**Surface energy, electron affinity and band gap across a set of films that contain sodium**

This section looks at 14 films that contain sodium. For each of them, the surface energy, electron affinity and band gap were calculated with r2SCAN, using the unnamed plane-wave code.

```
crystal             crystal structure    film  surface energy (J/m²)  electron affinity (eV)  band gap (eV)
KNa2SbS4(001)                   I-42m   7.8 Å                    0.2                   3.644           2.88
NaSb(001)                      P2_1/c   5.5 Å                    0.2                   2.218           1.47
ThNa2F6(10-10)                  P-62m  15.6 Å                    0.3                   1.094           7.17
NaCdSb(010)                      Pnma   9.4 Å                    0.4                   3.215           0.72
NaHO(010)                      P2_1/m  15.2 Å                    0.5                   1.098           3.11
NaH(110)                    rock salt   6.8 Å                    0.5                   0.950           3.47
Na2In3AgS6(010)                  C2/m  11.3 Å                    0.6                   3.241           2.28
KNa2AsO4(100)                   I-42m   8.6 Å                    0.6                   2.676           3.87
NaBiS2(11-20)                    R-3m   6.1 Å                    0.7                   3.963           0.65
Na3BiO4(100)                    I-42m  10.5 Å                    0.8                   4.808           1.30
NaCrS2(11-20)                    R-3m   8.8 Å                    1.0                   4.050           0.49
NaBiO3(11-20)                     R-3   8.4 Å                    1.0                   5.839           1.35
NaLi2Sc3N3Cl3(010)                 Cm  10.0 Å                    1.2                   1.941           2.80
NaTaO3(11-20)                     R3c   8.2 Å                    1.4                   3.429           3.40
```

As a rough trend, the electron affinity is smaller for crystals whose band gap is larger. An exception is NaTaO3(11-20): its band gap is larger than that of NaSb(001) (3.40 eV against 1.47 eV), yet its electron affinity is larger (3.429 eV against 2.218 eV). If the table is split, the 3 crystals that contain bismuth give a mean electron affinity of 4.870 eV, and the remaining crystals give 2.505 eV.